### Crystals of space group Imm2 and their calculated maximum zone-centre phonon frequency without LO shift, mean nearest-neighbour distance and minimum optical phonon frequency

For this part of the work we calculated the maximum zone-centre phonon frequency without LO shift, mean nearest-neighbour distance and minimum optical phonon frequency of 9 crystals of space group Imm2, using PBEsol as implemented in GPAW, and the results are collected in the table below.

| crystal | max. phonon at Γ, no LO shift (cm⁻¹) | mean nearest-neighbour distance (Å) | min. optical phonon at Γ (cm⁻¹) |
|---|---|---|---|
| SnPb2TeSe2 | 129.34 | 3.0217 | −50.2 |
| In5Sb2As3 | 217.90 | 2.6634 | 34.5 |
| GaIn4Sb5 | 204.36 | 2.7473 | 35.4 |
| GaIn2Sb3 | 206.80 | 2.7037 | 40.0 |
| Ga2InSb2As | 252.93 | 2.5565 | 52.1 |
| Si3Ge | 490.23 | 2.3658 | 70.7 |
| SiGe5 | 388.26 | 2.4247 | 75.5 |
| NaNO2 | 1345.44 | 1.5620 | 128.7 |
| Ti2SO | 483.76 | 2.2370 | 205.4 |

The mean nearest-neighbour distance ranges from 1.5620 Å for NaNO2 up to 3.0217 Å for SnPb2TeSe2. There is a general tendency for the mean nearest-neighbour distance to be smaller where the maximum zone-centre phonon frequency without LO shift is higher, even if not every crystal follows it. This tendency does not hold everywhere. Si3Ge has a higher maximum zone-centre phonon frequency without LO shift than Ti2SO (490.23 cm⁻¹ against 483.76 cm⁻¹), yet its mean nearest-neighbour distance of 2.3658 Å is larger than the 2.2370 Å of Ti2SO.

This table reports the computed phonon frequencies, with imaginary frequencies given as negative numbers. Any such value indicates that the structure is not stable in its present form.